Calculated minimum direct gap, electron affinity and ionisation energy for films with (100) faces

Here are 6 films with (100) faces, each with its minimum direct gap, electron affinity and ionisation energy. None of these numbers is measured. They come from LDA calculations that I ran in CP2K. The structures themselves come from an earlier relaxation with PBEsol.

```
crystal        crystal structure                              film  minimum direct gap (eV)  electron affinity (eV)  ionisation energy (eV)
Si3SnH(100)                    –  13 Å, H-capped, H at the surface                    0.945                     3.7                   4.646
Sc2AlN3(100)              Cmc2_1                            10.6 Å                    0.949                     2.1                   3.039
GaIn2As3(100)              I-4m2                             4.2 Å                    1.093                     4.0                   5.126
Si2Ge3Sn(100)              I-4m2                   6.1 Å, H-capped                    1.095                     3.3                   4.353
SiGeN2O(100)                P2_1                            14.4 Å                    3.132                     4.2                   7.191
MgSiO3(100)                 C2/m                            12.3 Å                    4.629                     3.7                   8.200
```

MgSiO3(100) has the largest minimum direct gap here (4.629 eV), while Si3SnH(100) sits at the other end with 0.945 eV. I see a general tendency for the ionisation energy to be higher when the minimum direct gap is larger. It is a tendency, not a law. The rule does not hold for Sc2AlN3(100) compared with Si3SnH(100). Its minimum direct gap is larger (0.949 eV versus 0.945 eV), but its ionisation energy is lower (3.039 eV versus 4.646 eV).